Calculations with r2SCAN+D3(BJ), carried out in VASP, gave the effective electron mass and minimum direct gap of 6 crystals that contain caesium shown in the table. The geometries used here were taken from earlier relaxations with PBE.

\begin{tabular}{lrrr}
\hline
crystal & structure & electron mass (mₑ) & minimum direct gap (eV) \\
\hline
CsAuF2 & R-3m & 0.540 & 0.793 \\
CsAgF2 & R-3m & 0.485 & 2.495 \\
CsKTeCl6 & F-43m & 0.674 & 3.073 \\
Cs2TlBiBr6 & Fm-3m & 0.265 & 2.077 \\
CsSrBr3 & Pnma & 0.364 & 5.214 \\
CsCuF2 & R-3m & 0.516 & 0.841 \\
\hline
\end{tabular}

The effective electron mass and the minimum direct gap did not show any consistent trend with respect to each other in this set. Of the crystals in the table, CsSrBr3 had the largest minimum direct gap (5.214 eV) and CsAuF2 the smallest minimum direct gap (0.793 eV).